Calculated minimum direct gap and ionisation energy: single layers

Let me start with what is in the table: 8 single layers and their minimum direct gap and ionisation energy, each value from an unnamed-code calculation with r2SCAN+D4.

```
crystal,minimum direct gap (eV),ionisation energy (eV)
Sb2Te3,1.1,5.089
GaN,2.9,5.524
AlN,4.2,5.551
Bi2Te3,1.5,5.554
BN,5.4,6.037
MgCdI4,3.0,6.645
AlCl3,6.3,8.289
CdCl2,4.7,8.371
```

Nothing in the table has a minimum direct gap above that of AlCl3, 6.3 eV, or below that of Sb2Te3, 1.1 eV. Most of the time, the crystal with the higher ionisation energy is also the one with the larger minimum direct gap. One exception is Bi2Te3 against GaN: Bi2Te3 has the higher ionisation energy (5.554 eV against 5.524 eV), yet its minimum direct gap is smaller, 1.5 eV against 2.9 eV. A pair worth pointing out is AlN and Bi2Te3, whose ionisation energy is nearly equal at 5.551 eV and 5.554 eV while their minimum direct gap clearly isn't, at 4.2 eV and 1.5 eV.